Below we give the formation energy, shear modulus and Debye temperature for 15 crystals that contain nickel, as calculated with MACE-MPA-0 in MACE.

| crystal | formation energy (eV/atom) | shear modulus (GPa) | elastic Debye temperature (K) |
|---|---|---|---|
| CrFeNi2 (Pmmm) | 0.0344 | 103.53 | 522.42 |
| Mn2FeCo3Ni6 (Pmm2) | -0.0606 | 96.69 | 498.40 |
| FeCoNi2 (I-4m2) | -0.0331 | 93.91 | 490.57 |
| Ti4NiRu5 (P4/mmm) | -0.5421 | 92.08 | 444.23 |
| Fe2Ni4PdPt (Pmm2) | -0.1043 | 90.69 | 416.01 |
| MnNi6Pd (P4/mmm) | -0.0296 | 88.57 | 456.83 |
| CoNi2Cu (P2/m) | 0.0770 | 86.94 | 464.71 |
| Co3NiCu2 (Cm) | 0.0648 | 85.63 | 459.75 |
| Fe3Co4Ni5 (P4/mmm) | -0.0448 | 82.68 | 461.16 |
| HfNiGe (P4/nmm) | -0.6943 | 68.80 | 333.61 |
| NiSi (P2_13) | -0.4578 | 65.34 | 476.42 |
| Al3CoNiCu (P3m1) | -0.4871 | 64.59 | 477.37 |
| LaNi4Pd (Cmmm) | -0.3593 | 53.60 | 333.08 |
| LaNiPd4 (Cmmm) | -0.5395 | 45.99 | 279.38 |
| NiReGe (half-Heusler) | 0.4456 | 26.03 | 204.63 |

The formation energy ranges from -0.6943 eV/atom for HfNiGe to 0.4456 eV/atom for NiReGe. The formation energy and the Debye temperature show no clear relation in this table.